## Values of band gaps for crystals that contain lithium

Calculated band gaps are given here for 8 crystals that contain lithium. The method is HSE06, and the program is VASP. These calculations start from structures relaxed with PBEsol. The mean atomic mass is not a calculated result. It follows from the formula.

| crystal | structure | mean atomic mass (u) | band gap (eV) |
|---|---|---|---|
| LiBr | wurtzite | 43 | 6.162 |
| Li2MgPb | P6_3/mmc | 61 | 0.000 |
| LiH | P6_3/mmc | 4 | 2.766 |
| LiSbTe2 | R-3m | 96 | 1.016 |
| LiI | rock salt | 67 | 5.349 |
| NaLi5As2 | P3m1 | 26 | 1.415 |
| Li2Zn2AsP | P-4m2 | 42 | 1.541 |
| Li8CeO6 | R-3 | 19 | 4.667 |

Sorting the table by the mean atomic mass does not bring the band gaps into any clear order. The band gap is largest for LiBr (6.162 eV). It is smallest for Li2MgPb (0.000 eV).